The table lists the effective hole mass, effective electron mass and minimum direct gap of 12 crystals that contain tellurium, calculated with r2SCAN in VASP 6.6.1. Before these calculations, the structures were relaxed with r2SCAN+rVV10.

```
crystal       structure  hole mass (mₑ)  electron mass (mₑ)  minimum direct gap (eV)
As2Te2Se           R-3m            0.26                0.10                     0.65
Pb4Sb2Te2S5        R-3m            0.14                0.13                     0.47
SnBiSbTe4          C2/m            0.16                0.16                     0.56
GeBiSb3Te7         P3m1            0.09                0.20                     0.46
Sn2TeSe          Pmn2_1            0.19                0.22                     0.99
Pb4Bi4Te5Se5         Pm            0.27                0.23                     0.87
ScGeBiTe4           R3m            0.34                0.36                     0.94
Sc2TeSe2            R3m            0.49                0.51                     1.39
MoTeSe           P6_3mc            1.09                0.56                     1.30
W2Te3S               Cm            1.33                0.63                     1.12
Mo4Te7Se             Cm            1.58                0.70                     0.98
Y2Ge2Te5          P-3m1            0.59                0.71                     1.03
```

The minimum direct gap and the effective hole mass tend to rise together. The tendency does not hold for Sc2TeSe2 and Mo4Te7Se. Although Sc2TeSe2 has the larger minimum direct gap of the two (1.39 eV, 0.98 eV), its effective hole mass of 0.49 mₑ is smaller than the 1.58 mₑ of Mo4Te7Se. Crystals that contain antimony (3 of them) have an average minimum direct gap of 0.50 eV, and the others one of 1.03 eV.